Using the unnamed code, LDA calculations were carried out for 14 crystals that contain tin. The table holds their calculated band gap and elastic constant C11.

| crystal | band gap (eV) | C11 (GPa) |
|---|---|---|
| CuSnO2 (P4mm) | 0.00 | 152.3 |
| Li8SnO6 (P6_3cm) | 2.52 | 137.9 |
| Si3GeSnC3 (P3m1) | 0.00 | 229.6 |
| Si7SnC8 (F-43m) | 1.40 | 370.2 |
| MgSnO3 (R-3) | 2.92 | 307.7 |
| Sn2SeS3 (R-3m) | 0.49 | 79.3 |
| Si7Ge8Sn (F-43m) | 0.35 | 133.8 |
| Ge3Sn4C (P-43m) | 0.00 | 101.2 |
| YPdSn (half-Heusler) | 0.00 | 157.4 |
| Mn3Ge2Sn (P6/mmm) | 0.00 | 281.9 |
| Si2Sn3C (I-4m2) | 0.00 | 137.0 |
| Si11Sn (R3) | 0.24 | 176.3 |
| CaCoNiSn2 (I-4m2) | 0.00 | 115.7 |
| CePdSn (half-Heusler) | 0.19 | 167.8 |

Sorting by the elastic constant C11 did not bring the band gap into any clear order here. Li8SnO6 and Si2Sn3C had nearly the same elastic constant C11 (137.9 GPa and 137.0 GPa) but clearly different band gaps (2.52 eV and 0.00 eV). The highest elastic constant C11 in the table belonged to Si7SnC8 (370.2 GPa), the lowest to Sn2SeS3 (79.3 GPa).